Using VASP 6.6.1 at the PBE+U level, the band gap on the k-point mesh, formation energy and maximum atomic spin moment were worked out for 10 crystals that contain oxygen, as the table shows. Zero stands for any gap under 0.1 eV.

| crystal | structure | gap on the k-point mesh (eV) | formation energy (eV/atom) | max. spin moment of an atom (μB) |
|---|---|---|---|---|
| Rb2K4Ni2O5 | P4_2/mnm | 1.98 | −1.28 | 1.59 |
| VCoCuO4 | Cmcm | 1.40 | −1.68 | 2.71 |
| V4Ni3AgO12 | C2/m | 0.00 | −1.82 | 1.76 |
| Ba3Co2O6 | I4/mmm | 0.92 | −2.27 | 2.85 |
| Ba2SrCo2O6 | I4/mmm | 0.94 | −2.31 | 2.85 |
| Ba4SrMn5O15 | P4/mmm | 0.00 | −2.40 | 3.70 |
| Na2Mn2Si2O7 | Ama2 | 2.88 | −2.64 | 4.58 |
| CaCr2O4 | Pnma | 2.78 | −2.70 | 2.95 |
| Ba5V2BiO10 | Cm | 1.21 | −2.78 | 1.83 |
| Ca2Mg2MnO5 | R-3m | 3.03 | −2.89 | 4.59 |

Crystals with a larger maximum atomic spin moment mostly had a lower formation energy. A counterexample came from Ba4SrMn5O15 and Ba5V2BiO10: with 3.70 μB the maximum atomic spin moment of Ba4SrMn5O15 was larger than the 1.83 μB of Ba5V2BiO10, but its formation energy of −2.40 eV/atom was higher than −2.78 eV/atom. Averaged over the 3 crystals that contain manganese, the formation energy came to −2.64 eV/atom. For the others it was −2.12 eV/atom.